For 10 crystals that contain scandium, the table gives the effective electron mass, effective hole mass, density and mean nearest-neighbour distance as calculated with AM05 in SIESTA 5.4.2.

```json
[
  {"crystal": "LuScP2O8 (I-4m2)", "electron mass (mₑ)": 2.8, "hole mass (mₑ)": 2.6, "density (g/cm³)": 5.2, "mean nearest-neighbour distance (Å)": 1.66},
  {"crystal": "Sc2AlGa3N6 (Cm)", "electron mass (mₑ)": 0.2, "hole mass (mₑ)": 0.7, "density (g/cm³)": 4.6, "mean nearest-neighbour distance (Å)": 1.96},
  {"crystal": "Sc2AlGaN4 (I-4)", "electron mass (mₑ)": 1.6, "hole mass (mₑ)": 2.7, "density (g/cm³)": 4.0, "mean nearest-neighbour distance (Å)": 1.97},
  {"crystal": "ScTaO4 (I-4m2)", "electron mass (mₑ)": 0.5, "hole mass (mₑ)": 1.9, "density (g/cm³)": 6.1, "mean nearest-neighbour distance (Å)": 1.99},
  {"crystal": "ScAl2In3N6 (P31m)", "electron mass (mₑ)": 0.2, "hole mass (mₑ)": 0.6, "density (g/cm³)": 5.4, "mean nearest-neighbour distance (Å)": 1.99},
  {"crystal": "Sc2TaNbO8 (Immm)", "electron mass (mₑ)": 0.9, "hole mass (mₑ)": 2.0, "density (g/cm³)": 5.8, "mean nearest-neighbour distance (Å)": 1.99},
  {"crystal": "ScAlGaIn3N6 (Cm)", "electron mass (mₑ)": 0.2, "hole mass (mₑ)": 0.4, "density (g/cm³)": 5.7, "mean nearest-neighbour distance (Å)": 2.01},
  {"crystal": "LaY2ScO6 (R3)", "electron mass (mₑ)": 0.9, "hole mass (mₑ)": 1.9, "density (g/cm³)": 5.4, "mean nearest-neighbour distance (Å)": 2.17},
  {"crystal": "KMgScN2 (P-4m2)", "electron mass (mₑ)": 0.4, "hole mass (mₑ)": 1.6, "density (g/cm³)": 2.4, "mean nearest-neighbour distance (Å)": 2.30},
  {"crystal": "SrScCuS3 (Cmcm)", "electron mass (mₑ)": 0.7, "hole mass (mₑ)": 0.5, "density (g/cm³)": 4.1, "mean nearest-neighbour distance (Å)": 2.46}
]
```

Taking the 4 crystals that contain oxygen as a group, their mean effective electron mass is 1.3 mₑ, against 0.6 mₑ for all others. In most cases, where the effective hole mass is larger, the effective electron mass is larger too. Compare Sc2AlGa3N6 and SrScCuS3: the first has the larger effective hole mass, 0.7 mₑ against 0.5 mₑ, but its effective electron mass is smaller, 0.2 mₑ against 0.7 mₑ.